For each of 8 films that contain gallium, the table lists the minimum direct gap, electron affinity and ionisation energy. These are computed values, obtained with optB88-vdW as implemented in SIESTA 5.4.2. Structural relaxation was done beforehand, with PBE.

| crystal | crystal structure | film | minimum direct gap (eV) | electron affinity (eV) | ionisation energy (eV) |
|---|---|---|---|---|---|
| Al2Ga3P5(11-20) | R3m | 5.8 Å | 0.6 | 5.03 | 5.6 |
| Ga2SbAs(11-20) | R3m | 6.4 Å | 0.5 | 4.63 | 4.9 |
| Al2GaP3(010) | Cc | 17.5 Å | 1.6 | 4.38 | 5.6 |
| GaN(10-10) | wurtzite | 11.2 Å | 1.5 | 4.36 | 5.8 |
| AlGa2As3(010) | Imm2 | 12.2 Å | 1.2 | 4.12 | 5.2 |
| AlGa2As2N(010) | Imm2 | 3.8 Å | 0.9 | 3.73 | 4.6 |
| NaGaSe2(101) | I4/mcm | 9.9 Å | 2.1 | 3.41 | 5.4 |
| BaLaGaO4(100) | I4mm | 4.0 Å | 2.7 | 1.62 | 4.3 |

If one sorts the crystals by electron affinity, the minimum direct gap mostly moves the other way: a larger electron affinity tends to come with a smaller minimum direct gap. Compare Al2GaP3(010) with AlGa2As2N(010). The electron affinity of Al2GaP3(010) is larger (4.38 eV against 3.73 eV), while its minimum direct gap is larger (1.6 eV against 0.9 eV), contrary to the tendency.